## Mean nearest-neighbour distance, degree of spin polarisation near the Fermi level and formation energy of crystals of space group P6/mmm

For 17 crystals of space group P6/mmm we calculated the mean nearest-neighbour distance, degree of spin polarisation near the Fermi level and formation energy with PBE, using VASP, and the results are collected in the table below.

| crystal | mean nearest-neighbour distance (Å) | degree of spin polarisation (%) | formation energy (eV/atom) |
|---|---|---|---|
| LaRu3Pb2 | 2.85 | 21.75 | 0.24 |
| LuRu5 | 2.66 | 0.30 | 0.17 |
| LaCo5 | 2.53 | 81.14 | −0.01 |
| PrRh3C2 | 2.35 | 73.17 | −0.07 |
| PrRu3C2 | 2.27 | 78.45 | −0.12 |
| ScCo3P2 | 2.35 | 14.02 | −0.77 |
| CaNi5 | 2.50 | 55.51 | −0.11 |
| HfAl2Co3 | 2.45 | 35.83 | −0.36 |
| LaFe3Si2 | 2.50 | 62.48 | −0.42 |
| ZrCo3P2 | 2.36 | 30.87 | −0.73 |
| YCo5 | 2.50 | 79.36 | −0.11 |
| Mg2CrB6 | 1.97 | 52.11 | −0.20 |
| PrCu3C2 | 2.27 | 71.13 | 0.60 |
| LaOs3Pb2 | 2.87 | 3.09 | 0.63 |
| PrHg2 | 3.10 | 78.53 | −0.51 |
| LuNi5 | 2.48 | 33.20 | −0.32 |
| FeSi | 2.39 | 61.33 | −0.32 |

Across the table, the degree of spin polarisation near the Fermi level ranges from 0.30 % for LuRu5 to 81.14 % for LaCo5. Within this table, the degree of spin polarisation near the Fermi level and the mean nearest-neighbour distance show no clear relation to each other. Averaged over the 4 crystals that contain praseodymium, the degree of spin polarisation near the Fermi level is 75.32 %, whereas the remaining crystals average 40.85 %. PrRu3C2 and PrHg2 have nearly the same degree of spin polarisation near the Fermi level (78.45 % and 78.53 %), yet their mean nearest-neighbour distance differs clearly, 2.27 Å against 3.10 Å.